## Crystals that contain aluminium compared by mean nearest-neighbour distance, formation energy and density

For 18 crystals that contain aluminium, the table gives the mean nearest-neighbour distance, formation energy and density that PBEsol calculations in VASP 6.6.1 yield.

| crystal | mean nearest-neighbour distance (Å) | formation energy (eV/atom) | density (g/cm³) |
|---|---|---|---|
| ScAlO3 (R32) | 1.9558 | -3.32 | 3.959 |
| AlTlF4 (P4/mmm) | 1.9870 | -2.99 | 6.075 |
| ScAlN2 (Pmmn) | 2.0743 | -1.66 | 4.227 |
| GaAl3N4 (Cc) | 1.8959 | -1.29 | 4.014 |
| VAlSe3 (R32) | 2.5206 | -0.70 | 5.269 |
| NbAlP2Cl2 (P2/m) | 2.3190 | -0.51 | 3.837 |
| LaAlHg2 (Heusler) | 3.1291 | -0.44 | 9.981 |
| AlGa4P5 (Imm2) | 2.3557 | -0.44 | 3.792 |
| Al3Ni2Cu (P4mm) | 2.4455 | -0.43 | 5.871 |
| NbMnAlCo (F-43m) | 2.5454 | -0.37 | 7.644 |
| Al2GaIn3Sb3As3 (Pm) | 2.5703 | -0.15 | 5.135 |
| Al6Sb5As (Cm) | 2.6021 | -0.15 | 4.150 |
| AlGa2InSb4 (P3m1) | 2.6779 | -0.08 | 5.269 |
| AlCuAg (R3m) | 2.5859 | -0.05 | 7.572 |
| AlGa7Ag4 (Amm2) | 2.6263 | 0.01 | 6.942 |
| Al4Cd (R-3m) | 2.8428 | 0.05 | 4.210 |
| AlIn4Sb4As (P4mm) | 2.8819 | 0.09 | 6.578 |
| Al2B3Sb5 (R3m) | 2.3692 | 0.35 | 5.225 |

When we move to crystals whose mean nearest-neighbour distance is larger, the formation energy mostly becomes higher too. LaAlHg2 runs against this tendency: its mean nearest-neighbour distance is larger than that of Al2B3Sb5 (3.1291 Å against 2.3692 Å), yet its formation energy is lower (-0.44 eV/atom against 0.35 eV/atom). Of all entries, LaAlHg2 has the largest mean nearest-neighbour distance, at 3.1291 Å, and GaAl3N4 the smallest mean nearest-neighbour distance, at 1.8959 Å.